This table gives elastic constant C11 and elastic constant C44 for 16 crystals that contain silicon. The values are not measured. They were calculated with PET-OMat-S, using UPET. Unlike the other columns, the mean atomic mass is fixed by the formula and needs no calculation.

| crystal | structure | C11 (GPa) | mean atomic mass (u) | C44 (GPa) |
|---|---|---|---|---|
| Si2SnPb5 | P3m1 | 44 | 151 | 10.6 |
| Li18Si3Pb5 | P3m1 | 55 | 48 | 13.8 |
| Si3GeSn4 | R3m | 70 | 79 | 17.3 |
| Ru4SiGe | P-6m2 | 185 | 84 | 23.8 |
| HfMo2SiO8 | I-4 | 295 | 44 | 31.9 |
| Si3Ge5Sn2 | R3m | 110 | 68 | 32.9 |
| Si2Ge | P3m1 | 158 | 43 | 50.6 |
| Ni3Pt3Si2Ge | I-4m2 | 224 | 99 | 51.6 |
| Ti2Si3C5 | R3m | 336 | 24 | 51.7 |
| Co3Ir2Si10 | R-3m | 214 | 56 | 56.2 |
| ZnFeCoSi | F-43m | 120 | 52 | 67.8 |
| Ni2Ir2SiGe | P4mm | 259 | 100 | 70.0 |
| Cr6GaSi | R-3m | 285 | 51 | 88.2 |
| Co7NiSi8 | R3 | 373 | 43 | 105.4 |
| SiGe5N8 | R-3m | 488 | 36 | 152.4 |
| SiO2 | P4_2/mnm | 364 | 20 | 229.0 |

The highest elastic constant C11 in the table belongs to SiGe5N8 (488 GPa), and the lowest to Si2SnPb5 (44 GPa). The elastic constant C44 and the elastic constant C11 tend to rise together: a higher elastic constant C44 usually goes with a higher elastic constant C11. Compare ZnFeCoSi and HfMo2SiO8. ZnFeCoSi has the higher elastic constant C44, 67.8 GPa against 31.9 GPa. Its elastic constant C11, however, is lower: 120 GPa against 295 GPa. If we take the 3 crystals that contain tin, their average elastic constant C11 is 75 GPa. The remaining crystals average 258 GPa.